# Crystals of two elements: Debye temperature, minimum optical phonon frequency and Poisson's ratio

The table below gives the calculated Debye temperature, minimum optical phonon frequency and Poisson's ratio of 8 crystals of two elements, obtained with PET-MAD-S 1.6 in UPET.

| crystal | elastic Debye temperature (K) | min. optical phonon at Γ (cm⁻¹) | Poisson's ratio |
|---|---|---|---|
| WO3 (P6/mmm) | 557.91 | -263.5 | 0.230 |
| TaAs (I4_1md) | 349.91 | 116.8 | 0.246 |
| AlW7 (P2/m) | 349.85 | 81.4 | 0.272 |
| PtGe4 (Ccce) | 279.11 | 79.3 | 0.296 |
| Al3Te4 (Fd-3m) | 236.44 | 63.6 | 0.310 |
| V5Sn (Cmmm) | 417.32 | 122.9 | 0.330 |
| Au2S (Pn-3m) | 87.83 | 18.6 | 0.462 |
| Cu2O (Pn-3m) | 178.51 | 65.2 | 0.464 |

In most cases a crystal with a higher Poisson's ratio has a lower Debye temperature. Compare V5Sn and AlW7: 0.330 against 0.272 for the Poisson's ratio, but 417.32 K against 349.85 K for the Debye temperature, so the Debye temperature of V5Sn is higher despite its higher Poisson's ratio. At the top end, Cu2O reaches a Poisson's ratio of 0.464, and at the bottom end WO3 has 0.230. The phonon frequencies below give imaginary modes as negative values. Such a mode means the structure cannot be stable in this form.